The following table covers 8 point defects in crystals that contain aluminium and gives their gap between filled and empty levels, defect formation energy and maximum shift of a host atom as calculated with PBEsol in the unnamed plane-wave code.

```
crystal       crystal structure                                                                                defect  gap between filled and empty levels (eV)  defect formation energy (eV)  max. shift of a host atom (Å)
Al6SbAs5                   P3m1                                     As-on-Al antisite (site 4 of 6), cell of 48 atoms                                       0.0                          2.10                          0.125
AlGa2SbP2                  Imm2  P vacancy (next to 4 Ga), −2.25% biaxial strain in the (001) plane, cell of 29 atoms                                       0.0                          2.82                          0.748
AlIn3P4                   P-43m                                                   In-on-Al antisite, cell of 32 atoms                                       1.1                          0.71                          0.144
AlGa2N3                  P6_3mc                                                      H interstitial, cell of 49 atoms                                       0.0                          2.96                          0.483
Al4Ga3P7                    R3m                                     Ga-on-Al antisite (site 2 of 4), cell of 42 atoms                                       1.4                          0.34                          0.005
AlN                           –                                                    N vacancy, sheet, cell of 31 atoms                                       0.2                          4.94                          0.117
Al5Ga2Sb2As5                R3m                                     Sb-on-As antisite (site 5 of 5), cell of 42 atoms                                       0.3                          0.62                          0.164
Al3In5Sb6P2                  Pm                                                      F interstitial, cell of 33 atoms                                       0.0                         -2.70                          0.197
```

Crystals with a larger gap between filled and empty levels mostly have a smaller maximum shift of a host atom. The In-on-Al antisite in AlIn3P4 and the N vacancy in AlN go the other way. The In-on-Al antisite in AlIn3P4 has the larger gap between filled and empty levels, 1.1 eV against 0.2 eV, and still its maximum shift of a host atom is larger, 0.144 Å against 0.117 Å. Crystals that contain antimony, 4 in all, average 0.1 eV in gap between filled and empty levels, against 0.7 eV for the remainder. Each defect is neutral, and its energy counts atoms as exchanged with the pure elements.